# Table of crystals that contain nickel with their formation energy, density and volume per atom

The following table collects calculated formation energy, density and volume per atom for 7 crystals that contain nickel. We obtain them with PBEsol in VASP.

\begin{tabular}{lrrrr}
\hline
crystal & structure & formation energy (eV/atom) & density (g/cm³) & volume per atom (Å³) \\
\hline
ZnNiO2 & R-3m & -0.991 & 6.96 & 9.3 \\
La2Zn3NiPd3Ge3 & P3m1 & -0.586 & 8.45 & 17.5 \\
NiPdSi & P6\_3/mmc & -0.570 & 8.75 & 12.2 \\
Al6CoNiRu & P3m1 & -0.330 & 4.58 & 15.3 \\
Ni3Pt3Sb2 & P-4m2 & -0.174 & 14.33 & 14.6 \\
Co2NiAuSn4 & P2/m & -0.174 & 9.88 & 17.8 \\
Fe3Co2Ni7 & Amm2 & -0.065 & 9.11 & 10.6 \\
\hline
\end{tabular}

Of all entries, Ni3Pt3Sb2 has the highest density, at 14.33 g/cm³, and Al6CoNiRu the lowest density, at 4.58 g/cm³. The density and the formation energy tend to rise together: a higher density usually comes with a higher formation energy. Compare La2Zn3NiPd3Ge3 with Al6CoNiRu: the density is 8.45 g/cm³ for La2Zn3NiPd3Ge3 and 4.58 g/cm³ for Al6CoNiRu, while the formation energy is -0.586 eV/atom and -0.330 eV/atom. So the crystal with the higher density here has the lower formation energy.